## Calculated values for point defects in crystals that contain aluminium: maximum atomic spin moment and maximum gap near the Fermi level

Each of the 9 point defects in crystals that contain aluminium in the table has been treated with revPBE in GPAW, and the maximum atomic spin moment and maximum gap near the Fermi level given there are the results of these calculations. The crystal structures had been relaxed beforehand with PBE.

| crystal | crystal structure | defect | max. spin moment of an atom (μB) | max. gap near the Fermi level (eV) |
|---|---|---|---|---|
| Al4GaP5 | I-4 | Al vacancy, cell of 29 atoms | 0.22 | 1.3 |
| MgAlGaO4 | Imma | Ga vacancy, cell of 27 atoms | 0.27 | 3.5 |
| ScAlN2 | P3m1 | S-doped, cell of 36 atoms | 0.14 | 2.5 |
| Al3GaO6 | R3 | Ga vacancy, cell of 39 atoms | 0.30 | 4.3 |
| AlGaIn2O6 | R3 | Hg-doped, cell of 40 atoms | 0.16 | 0.9 |
| Al4AsP3 | Amm2 | As vacancy, −1% biaxial strain in the (001) plane, cell of 31 atoms | 0.07 | 0.8 |
| AlGa3AsP3 | R3m | Ga vacancy (site 3 of 3), cell of 31 atoms | 0.12 | 1.1 |
| Al2AsP | P-4m2 | P vacancy, cell of 31 atoms | 0.05 | 1.0 |
| AlInP2 | P-4m2 | Pb-doped, cell of 32 atoms | 0.10 | 0.7 |

Within this set, the Ga vacancy in Al3GaO6 shows the largest maximum atomic spin moment and the P vacancy in Al2AsP the smallest. Crystals with a larger maximum gap near the Fermi level tend to have a larger maximum atomic spin moment as well. A comparison of the Ga vacancy in AlGa3AsP3 with Hg-doped AlGaIn2O6 runs the other way. With 1.1 eV against 0.9 eV, the maximum gap near the Fermi level of the Ga vacancy in AlGa3AsP3 is larger, while its maximum atomic spin moment, 0.12 μB against 0.16 μB, is smaller. A further exception is provided by the P vacancy in Al2AsP and Pb-doped AlInP2. Although the P vacancy in Al2AsP has the larger maximum gap near the Fermi level (1.0 eV against 0.7 eV), its maximum atomic spin moment is smaller than that of Pb-doped AlInP2 (0.05 μB against 0.10 μB).